# Computed band gaps of crystals that contain sulfur

Calculated values (HISS, the unnamed code) of the band gaps are listed for 9 crystals that contain sulfur. The crystal structures were relaxed beforehand with rVV10. No calculation is needed for the mean atomic mass, which follows from the formula.

| crystal | band gap (eV) | mean atomic mass (u) |
|---|---|---|
| MoS3 (Cmcm) | 0.00 | 48 |
| SbTeS2 (P1) | 1.06 | 78 |
| PbS (rock salt) | 1.16 | 120 |
| BiTeS2 (C2) | 1.25 | 100 |
| AsTeS2 (P1) | 1.35 | 67 |
| CrCu2S4 (P-42m) | 1.38 | 44 |
| Pb2SO (Pmc2_1) | 1.53 | 116 |
| PTeS2 (P1) | 1.87 | 56 |
| In2SiS3 (P-1) | 2.21 | 59 |

In2SiS3 has the largest band gap in the table, 2.21 eV, and MoS3 the smallest, 0.00 eV. Mean atomic mass and band gap appear unrelated in these data. The band gap falls step by step along PTeS2 1.87 eV, AsTeS2 1.35 eV, SbTeS2 1.06 eV, where one element is replaced by the next in its group.